Calculated mean nearest-neighbour distance and density of states near the Fermi level for crystals that contain chromium

All values in this table were calculated with PBE, using GPAW. It covers the mean nearest-neighbour distance and density of states near the Fermi level of 14 crystals that contain chromium.

```
crystal             mean nearest-neighbour distance (Å)  DOS within 0.2 eV of the Fermi level (states/eV per atom)
Cr4AlGaC2 (P-6m2)                                  2.14                                                       0.85
V2CrFe (P4/mmm)                                    2.50                                                       0.65
Ti2CrN3 (P-3m1)                                    2.10                                                       0.48
CrRuN2 (P3m1)                                      1.90                                                       0.44
CrIr3 (Cu3Au type)                                 2.70                                                       0.73
CrNiTe2 (R3m)                                      2.53                                                       0.78
CrFeNiPt (P4mm)                                    2.55                                                       0.96
CrCoCl2F2 (Cmmm)                                   2.13                                                       0.69
Cr2Tl (I4/mmm)                                     2.57                                                       0.97
TiCrPb2O6 (P4/mmm)                                 2.11                                                       0.31
V3Cr3Ga2 (Pmm2)                                    2.38                                                       1.04
HfCr2N3 (I4/mmm)                                   2.06                                                       0.31
CrWB8 (C2/m)                                       1.84                                                       0.12
CrFeAs2 (P-3m1)                                    2.45                                                       0.64
```

Crystals with a larger mean nearest-neighbour distance generally had a higher density of states near the Fermi level as well. The trend did not hold for CrIr3 compared with V3Cr3Ga2. Although CrIr3 had the larger mean nearest-neighbour distance (2.70 Å versus 2.38 Å), its density of states near the Fermi level (0.73 states/eV per atom) was lower than that of V3Cr3Ga2 (1.04 states/eV per atom).